### Calculated mean nearest-neighbour distance, band gap and in-plane Young's modulus of single layers

The table lists the mean nearest-neighbour distance, band gap and in-plane Young's modulus of 6 single layers, calculated with PBE in GPAW.

| crystal | mean nearest-neighbour distance (Å) | band gap (eV) | in-plane Young's modulus (N/m) |
|---|---|---|---|
| ZnSnS2 | 2.446 | 1.72 | 56 |
| Al3Ga2InTe6 | 2.634 | 1.75 | 52 |
| NbTeS | 2.588 | 0.00 | 78 |
| NbTe2 | 2.809 | 0.00 | 54 |
| Si | 2.256 | 0.00 | 70 |
| PbBr2 | 3.078 | 2.72 | 14 |

A larger mean nearest-neighbour distance is mostly accompanied by a lower in-plane Young's modulus. For NbTeS and ZnSnS2 the trend does not hold: NbTeS has the larger mean nearest-neighbour distance (2.588 Å, 2.446 Å for ZnSnS2), and its in-plane Young's modulus of 78 N/m is higher than the 56 N/m of ZnSnS2. The mean nearest-neighbour distance of PbBr2, 3.078 Å, is the maximum of the set. The minimum, 2.256 Å, belongs to Si.